### Crystals of space group R3: mean nearest-neighbour distance and density of states near the Fermi level

We ran r2SCAN calculations in the unnamed code on 11 crystals of space group R3, and what you see in the table are the resulting mean nearest-neighbour distance and density of states near the Fermi level.

<table>
<tr><th>crystal</th><th>mean nearest-neighbour distance (Å)</th><th>DOS within 0.2 eV of the Fermi level (states/eV per atom)</th></tr>
<tr><td>Na2Sb2S3O3</td><td>2.258</td><td>0.134</td></tr>
<tr><td>Al4NiPt3</td><td>2.512</td><td>0.179</td></tr>
<tr><td>CoNi3Si4</td><td>2.324</td><td>0.236</td></tr>
<tr><td>Al4Pt3Ir</td><td>2.570</td><td>0.431</td></tr>
<tr><td>Ni4PtSi3</td><td>2.290</td><td>0.455</td></tr>
<tr><td>TaWMoP3</td><td>2.472</td><td>0.478</td></tr>
<tr><td>TaWMoN3</td><td>2.188</td><td>0.478</td></tr>
<tr><td>Al4CoPt3</td><td>2.490</td><td>0.562</td></tr>
<tr><td>TaWMoAs3</td><td>2.567</td><td>0.570</td></tr>
<tr><td>TiNi4Si3</td><td>2.364</td><td>0.627</td></tr>
<tr><td>Al3Co4Si</td><td>2.313</td><td>0.757</td></tr>
</table>

Among these crystals, Al3Co4Si has the highest density of states near the Fermi level, 0.757 states/eV per atom, while Na2Sb2S3O3 has the lowest, 0.134 states/eV per atom. For density of states near the Fermi level and mean nearest-neighbour distance, there's no clear pattern across the table.